We calculated the formation energy, mean nearest-neighbour distance and elastic constant C12 of 10 crystals that contain iodine with PET-OMat-S+D3(BJ), using UPET. The table shows the results.

```
crystal	formation energy (eV/atom)	mean nearest-neighbour distance (Å)	C12 (GPa)
ZnPbI4 (P3m1)	-0.82	3.04	20
Cd2PI (R3m)	-0.26	2.61	36
Be2BiI (P3m1)	0.28	2.47	44
LuCuIN (P3m1)	-0.94	2.16	68
LuCuPI (P3m1)	-0.65	2.42	62
K3HI2 (P4/mmm)	-1.13	3.09	11
LuCuBiI (P3m1)	-0.18	2.70	37
Be2PI (P3m1)	-0.25	2.18	48
MgSn2I3Br3 (P-31m)	-1.08	2.86	22
BiSbI6 (R3)	-0.73	3.04	6
```

The highest elastic constant C12 belongs to LuCuIN, at 68 GPa, while BiSbI6 has the lowest, at 6 GPa. Crystals with a higher elastic constant C12 mostly have a smaller mean nearest-neighbour distance. Compared with Be2PI, LuCuPI has a higher elastic constant C12 (62 GPa against 48 GPa) but a larger mean nearest-neighbour distance (2.42 Å against 2.18 Å), which runs against the trend. Grouping the crystals shows that the 3 which contain lutetium reach a mean elastic constant C12 of 56 GPa, against 27 GPa for the others. Calculations of this kind cannot tell whether every crystal in this list can actually be made. Some are known only on paper.